The table lists electron affinity, minimum direct gap and ionisation energy for 6 films with (110) faces. All values were calculated with BLYP in VASP 6.6.1. The structures used here had earlier been relaxed with PBE.

| crystal | crystal structure | film | electron affinity (eV) | minimum direct gap (eV) | ionisation energy (eV) |
|---|---|---|---|---|---|
| In2Ge2O7(110) | C2/m | 15.9 Å | 5.80 | 1.6 | 7.26 |
| HfPtSe2S2(110) | Imm2 | 10.6 Å | 5.12 | 0.3 | 5.37 |
| AlAs(110) | zinc blende | 10.1 Å | 4.10 | 1.5 | 5.11 |
| InSb(110) | zinc blende | 9.4 Å | 3.71 | 0.6 | 4.34 |
| YScN2(110) | P4/mmm | 16.5 Å | 2.85 | 0.2 | 3.01 |
| ScBN2(110) | C2/m | 7.8 Å | 2.26 | 1.9 | 4.14 |

As a rule, the entries with a higher ionisation energy are also those with a larger electron affinity. ScBN2(110) and YScN2(110) go against this: ScBN2(110) has the higher ionisation energy of the two (4.14 eV against 3.01 eV), yet its electron affinity is smaller, 2.26 eV against 2.85 eV.